For this comparison I took 10 crystals that contain tellurium and calculated their effective hole mass, effective electron mass and band gap with optB88-vdW, using VASP 6.6.1. The mean atomic mass in the table follows from the formula alone, not from any calculation.

| crystal | structure | hole mass (mₑ) | electron mass (mₑ) | band gap (eV) | mean atomic mass (u) |
|---|---|---|---|---|---|
| AlInCu2Te4 | I-4 | 0.132 | 0.050 | 0.406 | 97 |
| Zn4TeSe3 | P-43m | 0.183 | 0.076 | 0.863 | 78 |
| Al2CuAgTe4 | I-42m | 0.198 | 0.085 | 0.499 | 92 |
| NaGa2AgTe4 | I-4 | 0.210 | 0.091 | 0.601 | 98 |
| GeSb2Te4 | R-3m | 0.065 | 0.123 | 0.336 | 118 |
| GeBi2Te4 | R-3m | 0.124 | 0.128 | 0.587 | 143 |
| GeBi3SbTe7 | P3m1 | 0.097 | 0.129 | 0.377 | 143 |
| Mg4TeSe3 | P-43m | 0.486 | 0.212 | 2.128 | 58 |
| AlSiTe | R-3m | 0.313 | 0.385 | 0.994 | 61 |
| K3NaTe2O8 | P-3m1 | 2.839 | 0.555 | 2.365 | 37 |

Of all the crystals in the table, K3NaTe2O8 has the largest band gap, 2.365 eV. The smallest band gap, 0.336 eV, belongs to GeSb2Te4. Crystals with a larger band gap mostly turn out to have a larger effective hole mass as well. The tendency does not hold for Zn4TeSe3 compared with Al2CuAgTe4. Although the band gap of Zn4TeSe3 is larger (0.863 eV against 0.499 eV), its effective hole mass, 0.183 mₑ, is smaller than the 0.198 mₑ of Al2CuAgTe4. If I separate the 3 crystals that contain germanium from the others, their mean band gap comes to 0.433 eV, compared with 1.122 eV.